Calculations with PBE in the unnamed plane-wave code supply the density and volume per atom of 19 crystals of two elements, and these values make up the table below. The mean atomic mass is given for reference. It is determined by the formula rather than by the calculations.

| crystal | structure | mean atomic mass (u) | density (g/cm³) | volume per atom (Å³) |
|---|---|---|---|---|
| OsRe2 | P6/mmm | 187.55 | 20.8 | 15.0 |
| Os2F | R-3m | 133.15 | 16.5 | 13.4 |
| LiTa3 | Cu3Au type | 137.45 | 13.2 | 17.2 |
| TlRh2 | cubic Laves | 136.73 | 12.8 | 17.7 |
| PtSb2 | fluorite | 146.20 | 9.9 | 24.4 |
| Hf3C4 | P1 | 83.36 | 9.7 | 14.3 |
| WS2 | fluorite | 82.65 | 7.6 | 18.1 |
| InCo2 | I4/mmm | 77.56 | 7.4 | 17.4 |
| CdTe3 | I4/mmm | 123.80 | 6.7 | 30.7 |
| GeN | rock salt | 43.32 | 6.4 | 11.3 |
| Zn4W | P4/mmm | 89.07 | 5.6 | 26.4 |
| In3H | P6/mmm | 86.37 | 5.5 | 26.0 |
| ScIn4 | Pm-3m | 100.85 | 4.6 | 36.0 |
| B2I3 | R-3c | 80.46 | 3.9 | 34.5 |
| BaC3 | P6_3/mmc | 43.34 | 3.4 | 21.0 |
| SiC | R3m | 20.05 | 3.2 | 10.5 |
| SiC | P4/nmm | 20.05 | 3.0 | 10.9 |
| Si2C | I-4m2 | 22.73 | 2.8 | 13.7 |
| Na3I2 | R-3c | 64.55 | 2.5 | 43.4 |

A higher density is generally accompanied by a higher mean atomic mass in this table. The tendency does not hold in every case. Compare InCo2 and ScIn4: the former has the higher density (7.4 g/cm³ against 4.6 g/cm³), but its mean atomic mass is lower (77.56 u against 100.85 u). Although the atoms of ScIn4 are heavier than those of InCo2, ScIn4 has the lower density. This follows from the volume per atom, which is 36.0 Å³ for ScIn4 and only 17.4 Å³ for InCo2. The larger volume more than offsets the greater mass. Of the crystals in the table, OsRe2 has the highest density, at 20.8 g/cm³, and Na3I2 the lowest, at 2.5 g/cm³. The mean density is 3.0 g/cm³ among the 3 crystals that contain silicon and 8.5 g/cm³ among the rest.